**Crystals with the rock-salt structure compared by lattice parameter a and density**

With SOGGA in VASP, we calculate the lattice parameter a and density of 8 crystals with the rock-salt structure and list them below.

| crystal | a (Å) | density (g/cm³) |
|---|---|---|
| ZnTe | 5.62 | 7.208 |
| ScAs | 5.40 | 5.057 |
| YN | 4.85 | 6.010 |
| InP | 5.43 | 6.047 |
| PtS | 4.95 | 12.446 |
| CoO | 4.15 | 6.966 |
| InAs | 5.62 | 7.083 |
| CdO | 4.70 | 8.241 |

Here the lattice parameter a gives no clear guide to the density.